## Computed densities of states near the Fermi level of crystals of space group I4/mmm

I ran HSE06 calculations in the unnamed code for 12 crystals of space group I4/mmm, and the table gives their densities of states near the Fermi level. Before these calculations, I relaxed the crystal structures with r2SCAN. I did not calculate the mean atomic mass. It comes directly from the chemical formula.

| crystal | mean atomic mass (u) | DOS within 0.2 eV of the Fermi level (states/eV per atom) |
|---|---|---|
| YCu2Si2 | 54.4 | 0.19 |
| Nb3Cu2 | 81.2 | 0.48 |
| Si3Sn | 50.7 | 0.43 |
| AlPd8 | 97.6 | 0.78 |
| Nb5W2 | 118.9 | 0.83 |
| Ti3Cu2 | 54.1 | 0.77 |
| Ta8Co | 167.4 | 0.74 |
| Ta3Nb2 | 145.7 | 1.17 |
| AlCu8 | 59.5 | 0.25 |
| YAu2 | 160.9 | 0.30 |
| V4W3 | 107.9 | 0.81 |
| HgPb2Te2Se | 158.2 | 0.11 |

There is no clear trend linking the mean atomic mass to the density of states near the Fermi level in these results. The density of states near the Fermi level is highest for Ta3Nb2 (1.17 states/eV per atom) and lowest for HgPb2Te2Se (0.11 states/eV per atom).